### Crystals that contain fluorine: density and volume per atom

The values in the following table are the density and volume per atom of 14 crystals that contain fluorine. I obtained them from PBEsol calculations carried out in VASP 6.6.1. Mean atomic masses are taken from the formula of each crystal. They are not calculated results.

```
crystal,density (g/cm³),mean atomic mass (u),volume per atom (Å³)
LiF (P6_3/mmc),2.30,13.0,9.38
H4NF (P6_3mc),1.04,6.2,9.89
MgF2 (Pa-3),3.44,20.8,10.03
KBaLiZnF6 (F-43m),4.63,36.3,13.00
YBiO2F2 (P-4m2),7.36,61.3,13.84
Y2CF2 (P-3m1),5.26,45.6,14.39
Rb2LiInF6 (Fm-3m),4.60,40.7,14.67
NaF (P6_3/mmc),2.32,21.0,15.00
BaF2 (fluorite),4.94,58.4,19.63
SrTlF3 (cubic perovskite),5.61,69.8,20.66
TlF (rock salt),8.83,111.7,21.00
KF (P6_3/mmc),2.12,29.0,22.73
Cs3SbF6 (Fm-3m),4.33,63.4,24.31
KF (P6_3mc),1.94,29.0,24.87
```

On the whole, the mean atomic mass is higher where the density is higher. The mean atomic mass of Y2CF2 is lower than that of Cs3SbF6 (45.6 u against 63.4 u), even though Y2CF2 has the higher density (5.26 g/cm³ against 4.33 g/cm³).

Density is mean atomic mass over volume per atom. The volume per atom of Cs3SbF6 is 24.31 Å³, that of Y2CF2 is 14.39 Å³, and this difference more than makes up for the heavier atoms of Cs3SbF6. I also find the tendency broken by MgF2 and KF (P6_3/mmc). The density of MgF2 is higher, 3.44 g/cm³ compared with 2.12 g/cm³ for KF (P6_3/mmc), but its mean atomic mass is lower, at 20.8 u against 29.0 u. I attribute the lower density of KF (P6_3/mmc) entirely to volume. Its atoms take up 22.73 Å³ each, while those of MgF2 take up 10.03 Å³, so KF (P6_3/mmc) is less dense despite its heavier atoms. The density ranges from 1.04 g/cm³ for H4NF to 8.83 g/cm³ for TlF. The density changes direction along the series LiF 2.30 g/cm³, NaF 2.32 g/cm³, KF (P6_3/mmc) 2.12 g/cm³, in which only one element moves down its group.